### Debye temperature, shear modulus and formation energy for a set of crystals of space group P2/m

The table lists the Debye temperature, shear modulus and formation energy of 19 crystals of space group P2/m. All values were calculated with PBEsol in VASP.

```
crystal	elastic Debye temperature (K)	shear modulus (GPa)	formation energy (eV/atom)
KYSO	394.13	37.62	-2.2579
ScAlCu2O4	525.77	60.35	-2.2467
Li2GaInO4	521.64	62.88	-1.9071
ScInCu2O4	376.84	38.80	-1.7890
Y3Sc2InN6	626.59	117.91	-1.5638
Y2ScGaN4	591.11	99.65	-1.4042
ScAl2GaN4	897.66	164.62	-1.2087
GaInAg2O4	328.35	38.97	-1.1919
LuScIn2N4	500.84	103.71	-0.9113
ScInAg2S4	180.65	10.57	-0.7747
ScAg2BiS4	216.56	18.95	-0.7141
FeRuS4	638.32	122.93	-0.6647
Al2GaInN4	738.59	143.54	-0.5963
TiAl	528.03	62.71	-0.3323
PtSnTe4	176.86	21.19	-0.1721
TiMo3	422.20	89.83	-0.1184
TiTaMo2	319.00	62.77	-0.0837
HfTiMo2	289.60	50.73	0.0003
GaAlSb2	251.11	26.25	0.0026
```

Of all entries, ScAl2GaN4 had the highest shear modulus, at 164.62 GPa, and ScInAg2S4 the lowest, at 10.57 GPa. In most pairs of crystals, the one with the higher Debye temperature also had the higher shear modulus. KYSO and TiTaMo2 did not fit this. The Debye temperature of KYSO was higher (394.13 K against 319.00 K), but its shear modulus, 37.62 GPa, was lower than the 62.77 GPa of TiTaMo2. The 5 crystals that contain nitrogen averaged 125.89 GPa in shear modulus, while all other crystals averaged 50.33 GPa.

Whether every crystal in this data set can be made was not shown by these calculations. Some are known only on paper.